This table reports calculated volume per atom and Young's modulus for 18 crystals of space group Cm. All values come from PBEsol calculations performed in the unnamed plane-wave code.

| crystal | volume per atom (Å³) | Young's modulus (GPa) |
|---|---|---|
| Mg2Cd2Te3S | 30.759 | 37.5 |
| Cd3HgTe2SeS | 30.214 | 38.3 |
| KLi3Tl2I3Br3 | 29.844 | 23.1 |
| Zn2CdTe2S | 26.514 | 57.9 |
| Si8Sn3C | 21.013 | 131.1 |
| CdCu2SiSeS3 | 19.406 | 78.6 |
| Al2In4P3N3 | 18.012 | 112.0 |
| TaAg2Pt2 | 15.860 | 214.9 |
| Gd3GaO6 | 14.828 | 67.2 |
| NiPt3W | 14.167 | 313.9 |
| V2Mo2Si7Ge | 13.113 | 369.0 |
| InAlN2 | 12.828 | 202.0 |
| Ga3InN4 | 12.347 | 223.1 |
| Sc2Zn2GaInO8 | 12.049 | 129.3 |
| AlGa4InN6 | 11.850 | 240.9 |
| Mg2ZrTi3O10 | 11.819 | 180.1 |
| Sc3AlGaInN6 | 10.648 | 319.6 |
| Ti3NbCN3 | 9.761 | 482.4 |

Ti3NbCN3 shows the highest Young's modulus in the set, 482.4 GPa, while the lowest Young's modulus, 23.1 GPa, is found for KLi3Tl2I3Br3. For most pairs of crystals in the table, the one with the higher Young's modulus has the smaller volume per atom. An exception is NiPt3W. Its Young's modulus (313.9 GPa) is higher than that of Mg2ZrTi3O10 (180.1 GPa), yet its volume per atom, 14.167 Å³, is larger than the 11.819 Å³ of Mg2ZrTi3O10. A further exception concerns Si8Sn3C and Gd3GaO6: Si8Sn3C has the higher Young's modulus (131.1 GPa against 67.2 GPa), yet its volume per atom is larger than that of Gd3GaO6 (21.013 Å³ against 14.828 Å³).